This table summarizes calculated values of shear modulus and longitudinal speed of sound for 14 crystals of three elements. Each value comes from PET-OMat-S, as implemented in UPET 0.3.1.

| crystal | structure | shear modulus (GPa) | longitudinal speed of sound (km/s) |
|---|---|---|---|
| Sc3AlCu2 | P4/mmm | 40 | 5.529 |
| Ni2AgTe4 | spinel | 19 | 3.498 |
| GaAg6Sn | P-6m2 | 10 | 3.057 |
| B4PN3 | Amm2 | 225 | 13.149 |
| PtSnS4 | P-4m2 | 28 | 3.895 |
| NiAu3Sn4 | P2/m | 21 | 3.174 |
| Al3Ni2Rh | P4/mmm | 78 | 6.397 |
| NiPdSi4 | R-3m | 32 | 5.816 |
| Cr2CdSe4 | spinel | 24 | 4.209 |
| Ti3Al2W3 | R32 | 66 | 5.091 |
| MnNiPd2 | Pmm2 | 52 | 4.668 |
| YInN2 | P-3m1 | 93 | 6.346 |
| TaNiGe | P6_3mc | 85 | 4.950 |
| CoCuAu2 | C2/m | 33 | 3.570 |

In most cases, a crystal with a higher longitudinal speed of sound than another also has a higher shear modulus. An example of an exception is provided by NiPdSi4 and MnNiPd2. The longitudinal speed of sound is higher for NiPdSi4 (5.816 km/s) than for MnNiPd2 (4.668 km/s), but the shear modulus is lower for NiPdSi4, at 32 GPa against 52 GPa. A second exception concerns Sc3AlCu2 and TaNiGe. Although Sc3AlCu2 has the higher longitudinal speed of sound (5.529 km/s against 4.950 km/s), its shear modulus is lower than that of TaNiGe (40 GPa against 85 GPa). For the 3 entries that contain tin, the mean longitudinal speed of sound comes to 3.375 km/s. The other entries average 5.748 km/s.